# Table of density, volume per atom and minimum direct gap for crystals of space group C2/m

The following table covers 12 crystals of space group C2/m and gives their density, volume per atom and minimum direct gap as calculated with PBE in the unnamed plane-wave code. The calculations do not produce the mean atomic mass. The formula determines it.

```
crystal,density (g/cm³),mean atomic mass (u),volume per atom (Å³),minimum direct gap (eV)
Hf3GeO8,8.45,61,12.061,2.3
HfSiO4,6.53,45,11.462,4.3
GeSnTe2,6.14,112,30.170,0.3
Sr4TaAlO8,5.82,49,13.997,3.2
Sc2Ge3Te3Se3,5.33,84,26.249,0.6
MgZnO2,5.11,30,9.889,2.2
RbKLu2S4,4.83,75,25.887,2.4
AlGaO3,4.62,29,10.397,3.3
Ti3GeO8,4.56,29,10.441,1.4
Sc4AlN5,4.21,28,10.927,1.3
Si3Ge,3.08,39,21.163,0.4
Na2CO3,2.45,18,11.994,3.9
```

GeSnTe2 has the largest volume per atom in the table, at 30.170 Å³, and MgZnO2 the smallest, at 9.889 Å³. The mean atomic mass and the volume per atom mostly increase together across the table. Compare MgZnO2 and Na2CO3. The mean atomic mass of MgZnO2 is higher, 30 u against 18 u, yet its volume per atom of 9.889 Å³ is smaller than the 11.994 Å³ of Na2CO3. Splitting the table, the 7 crystals that contain oxygen give a mean volume per atom of 11.463 Å³, the remaining ones 22.879 Å³.